Worked example: density and mean nearest-neighbour distance of crystals of space group C2/m

Consider the following 15 crystals of space group C2/m. Their density and mean nearest-neighbour distance were calculated using SevenNet at the SevenNet-l3i5+D3(BJ) level, and the results are given in the table. The mean atomic mass is not a result of the calculations. It follows directly from the chemical formula.

```
crystal    density (g/cm³)  mean atomic mass (u)  mean nearest-neighbour distance (Å)
Bi3Se4Br              7.52                127.84                                2.837
SiI3                  4.20                102.20                                2.427
GaTe                  5.68                 98.66                                2.554
InSe                  6.11                 96.90                                2.692
NbSe2Br2              5.33                 82.13                                2.548
SnSeS                 5.21                 76.58                                2.630
GeAs                  5.38                 73.78                                2.474
Ba2LaTaO6             7.04                 69.05                                2.190
WMoS4                 6.48                 68.01                                2.402
Hf2TiS6               5.38                 66.36                                2.472
YInN2                 7.07                 57.94                                2.314
YGaN2                 6.34                 46.66                                2.077
HfTi3O8               5.66                 37.51                                1.971
In2Si2O7              4.92                 36.16                                1.726
YAlN2                 5.10                 35.98                                2.052
```

The density is highest for Bi3Se4Br (7.52 g/cm³) and lowest for SiI3 (4.20 g/cm³). The mean nearest-neighbour distance does not follow the density in any obvious way here.